The table below lists the densities of 13 crystals that contain silver, as calculated with PET-OMat-S in UPET 0.3.1. The values of mean atomic mass were taken from the formulas and are not outputs of the calculations.

| crystal | density (g/cm³) | mean atomic mass (u) |
|---|---|---|
| ErNi4Ag (F-43m) | 10.1 | 84.98 |
| Ni3Ag3Sn2 (Amm2) | 9.5 | 92.14 |
| CoCuAgSn (F-43m) | 9.4 | 87.26 |
| InAgBi (Imm2) | 9.3 | 143.89 |
| NiCu2Ag (R-3m) | 9.3 | 73.41 |
| VAg3 (P4/mmm) | 9.3 | 93.64 |
| Cu2AgSn (Ama2) | 9.0 | 88.42 |
| In2CuAg3Sn2 (Pm) | 8.2 | 106.78 |
| ScInAg2 (Heusler) | 7.9 | 93.88 |
| In6CoCu2Ag3 (P2/m) | 7.9 | 99.88 |
| SrAg4SbP (R3m) | 7.2 | 95.98 |
| Sc2CuAg (Heusler) | 5.8 | 65.33 |
| ScAgO2 (P6_3/mmc) | 5.4 | 46.21 |

The values of mean atomic mass do not follow those of density in any recognizable pattern here. Separating the 3 crystals that contain scandium from the rest gives mean densities of 6.4 g/cm³ and 8.9 g/cm³, respectively.

The density ranges from 5.4 g/cm³ for ScAgO2 to 10.1 g/cm³ for ErNi4Ag. The density is nearly the same for CoCuAgSn and InAgBi (9.4 g/cm³ and 9.3 g/cm³), but their mean atomic masses differ clearly, at 87.26 u and 143.89 u.